# Crystals of space group P3m1: densities of states near the Fermi level

Calculated with rSCAN in VASP: densities of states near the Fermi level for 13 crystals of space group P3m1. Geometries come from an earlier relaxation with PBE+D3(BJ). Mean atomic mass is taken from the formula alone.

```
crystal	DOS within 0.2 eV of the Fermi level (states/eV per atom)	mean atomic mass (u)
Re2TeSe3	0.61	122.8
InAuAsI	0.51	128.4
Sn2TeSe3	0.49	100.3
Ti2VTe3Se3	0.47	85.2
NbMoTeSe3	0.46	92.2
InAuAsBr	0.45	116.7
HfPd2Te4Se2	0.45	117.7
TaMoTeSe3	0.44	106.9
InAuAsCl	0.41	105.5
TaSnSeS3	0.34	79.1
TiMoTeSe3	0.28	84.7
AuBSe2	0.26	91.4
MoSnSe3S	0.13	80.6
```

Re2TeSe3 has the highest density of states near the Fermi level at 0.61 states/eV per atom. MoSnSe3S has the lowest density of states near the Fermi level at 0.13 states/eV per atom. Density of states near the Fermi level tends to be higher where mean atomic mass is higher.

TaMoTeSe3 and Ti2VTe3Se3 go against this: TaMoTeSe3 has the higher mean atomic mass (106.9 u against 85.2 u) but the lower density of states near the Fermi level (0.44 states/eV per atom against 0.47 states/eV per atom). Replacing one element by the next of its group, going down, raises density of states near the Fermi level each time: InAuAsCl 0.41 states/eV per atom, InAuAsBr 0.45 states/eV per atom, InAuAsI 0.51 states/eV per atom. For TaSnSeS3 and MoSnSe3S, mean atomic mass nearly matches (79.1 u vs 80.6 u), but density of states near the Fermi level does not (0.34 states/eV per atom vs 0.13 states/eV per atom). The 4 crystals that contain molybdenum have a mean density of states near the Fermi level of 0.33 states/eV per atom, the rest 0.44 states/eV per atom. Whether each crystal can be made is not shown by calculations of this kind, and some are known only on paper.